The table below lists the mean nearest-neighbour distance and Fermi velocity of 10 crystals of two elements. All values were calculated with r2SCAN+rVV10 in VASP.

```
crystal   structure  mean nearest-neighbour distance (Å)  mean Fermi velocity (×10⁵ m/s)
MgAg3    Cu3Au type                                2.899                           12.79
SnSe       P4_2/mmc                                2.789                            5.67
PdPt2        I4/mmm                                2.763                            3.47
NbW3           P2/m                                2.746                            8.06
TiW2         I4/mmm                                2.711                            4.37
AlW3           P2/m                                2.670                            4.24
TiCo      CsCl type                                2.582                            4.13
WAs          I4_1md                                2.546                            4.34
Co2Pd        I4/mmm                                2.498                            4.15
TaO2           R-3m                                2.071                            2.81
```

- The Fermi velocity and the mean nearest-neighbour distance tend to go together in this table: a higher Fermi velocity usually comes with a larger mean nearest-neighbour distance.
- Compare WAs with PdPt2. Although WAs has the higher Fermi velocity (4.34 ×10⁵ m/s versus 3.47 ×10⁵ m/s), its mean nearest-neighbour distance of 2.546 Å is smaller than the 2.763 Å of PdPt2.
- The mean nearest-neighbour distance is largest for MgAg3 (2.899 Å) and smallest for TaO2 (2.071 Å).